The mean nearest-neighbour distance and minimum optical phonon frequency of crystals that contain cadmium

I ran WC calculations in SIESTA for 8 crystals that contain cadmium, and the table collects the resulting mean nearest-neighbour distance and minimum optical phonon frequency. No calculation lies behind the mean atomic mass. The formula fixes it.

```
crystal,structure,mean nearest-neighbour distance (Å),min. optical phonon at Γ (cm⁻¹),mean atomic mass (u)
Zn3CdO4,Amm2,1.97,49,47
ZnCdO2,P3m1,2.04,38,52
CsCdF3,cubic perovskite,2.40,76,60
Zn2CdP2,P-42m,2.47,-87,61
Cd2GePbAs4,I-4,2.55,35,101
CaCd2S3,Cmmm,2.60,-113,60
ZnCdTe2,R3m,2.70,27,108
Mg2CdAg,Heusler,2.91,89,67
```

If I sort the table by minimum optical phonon frequency, Mg2CdAg comes out on top at 89 cm⁻¹ and CaCd2S3 at the bottom at -113 cm⁻¹. The minimum optical phonon frequency tells me little about the mean atomic mass here. The two do not seem to be related in any clear way. A word on reading the table: negative entries are really imaginary frequencies, and any such entry means the crystal is not stable in this arrangement.